# On the change in volume per atom and maximum gap near the Fermi level of point defects in crystals that contain oxygen

For 14 point defects in crystals that contain oxygen I calculated the change in volume per atom and maximum gap near the Fermi level with PBE, using CP2K 2026.2, and the following table sets out the results.

```
crystal    crystal structure                                            defect  change in volume (%)  max. gap near the Fermi level (eV)
La2O3                  P-3m1                         F-doped, cell of 30 atoms                   0.5                                3.80
GeO2                P4_2/mnm                        In-doped, cell of 24 atoms                   5.4                                0.84
SiGeO4                    C2                        Cl-doped, cell of 36 atoms                   4.8                                3.79
Li2HfMoO6                 R3                         W-doped, cell of 40 atoms                  -0.2                                2.45
Ta2O5                   Cmmm                                             10% P                   0.4                                0.30
SnO2                    Pa-3                        In-doped, cell of 24 atoms                   1.2                                0.45
YTaO4                   P2_1                        La-doped, cell of 24 atoms                   1.8                                3.04
AlGaO3                   R32                                           16.7% F                  10.0                                2.16
MgCd3O4                P-43m                                           8.33% Y                   0.9                                0.44
ScZnInO4                 R3m                        Sn-doped, cell of 28 atoms                   1.1                                1.35
InGaZnO4                 R3m                                          14.3% Si                  -0.3                                1.03
HfGeO4                  Cmmm  12.5% F, −0.8% biaxial strain in the (010) plane                  -0.1                                1.78
Bi2SeO2               I4/mmm                        Br-doped, cell of 25 atoms                   1.6                                0.42
WO3                   P4/nmm                                          12.5% Nb                   1.5                                0.82
```

At one end of the range in change in volume per atom stands AlGaO3 with 16.7% F with 10.0 %, at the other InGaZnO4 with 14.3% Si with -0.3 %. In this set, the change in volume per atom and the maximum gap near the Fermi level appear to vary independently of each other.